**A table of longitudinal speed of sound and elastic constant C33 for crystals of space group P6_3/mmc**

Below are calculated values of the longitudinal speed of sound and elastic constant C33 for 12 crystals of space group P6_3/mmc, obtained with PET-OMat-S in UPET.

```
crystal	longitudinal speed of sound (km/s)	C33 (GPa)
MgVN2	9.31	489
ScReC2	7.06	482
Nb2MnCo3	6.05	370
AlMo4C3	6.90	365
Hf4VN3	4.81	283
Ti2GaFe3	6.02	282
Zr2NbC	4.99	228
Pt2Sn3	3.53	168
MgVAs2	4.94	156
MgVP2	6.55	153
ScInCu	4.47	108
CsNiCl3	2.62	48
```

The elastic constant C33 tends to follow the longitudinal speed of sound, being higher for most crystals whose longitudinal speed of sound is higher. MgVP2 and Hf4VN3 run against this tendency. Although the longitudinal speed of sound of MgVP2 is higher, 6.55 km/s as against 4.81 km/s, its elastic constant C33 (153 GPa) is lower than that of Hf4VN3 (283 GPa). Averaged over the 3 crystals that contain magnesium, the longitudinal speed of sound is 6.93 km/s, whereas the remaining crystals average 5.16 km/s. Across the table, the longitudinal speed of sound ranges from 2.62 km/s for CsNiCl3 to 9.31 km/s for MgVN2.